The table lists 10 crystals of space group P3m1 that contain oxygen with their elastic constant C44, formation energy and density, calculated with SevenNet-0 in SevenNet.

```
crystal    C44 (GPa)  formation energy (eV/atom)  density (g/cm³)
AlIn3C2O2         36                       -0.28             5.62
Ce2YScO6          52                       -3.37             6.02
AlCuO2            13                       -1.66             4.50
La2LuYO6          54                       -3.48             7.13
GdLuO3            69                       -3.55             9.29
LaLuO3            54                       -3.51             8.14
Zn5HgO6           22                       -1.23             6.51
LaScO3            42                       -3.38             5.40
LuScO3            74                       -3.55             7.40
In2CO             36                       -0.10             6.32
```

Crystals with a higher elastic constant C44 mostly have a lower formation energy. The tendency does not hold for In2CO and AlCuO2. Although In2CO has the higher elastic constant C44, 36 GPa compared with 13 GPa, its formation energy of -0.10 eV/atom is higher than the -1.66 eV/atom of AlCuO2. LuScO3 has the highest elastic constant C44 in the table, 74 GPa, and AlCuO2 the lowest, 13 GPa.